We report the volume per atom, density and electronic permittivity of 7 crystals of three elements, calculated at the PBEsol level with Quantum ESPRESSO 7.5.

```
crystal  structure  volume per atom (Å³)  density (g/cm³)  electronic relative permittivity
MgZnSe2      P-4m2                24.156             4.26                              5.98
AlAuS2        R-3m                19.062             6.27                              8.13
SiSn3C4      P-43m                14.306             6.27                              9.24
Si3GeC4       P3m1                10.715             3.97                              7.36
Na4I3Cl      Pm-3m                30.681             3.44                              3.23
SrTiO3      I4/mcm                11.771             5.18                              6.32
GaBN2         P3m1                 8.566             5.26                              5.47
```

In broad terms, the electronic permittivity tends to be higher where the density is higher. GaBN2 and Si3GeC4 run counter to this tendency. The density of GaBN2 (5.26 g/cm³) exceeds that of Si3GeC4 (3.97 g/cm³), whereas the electronic permittivity of GaBN2 (5.47) is lower than that of Si3GeC4 (7.36).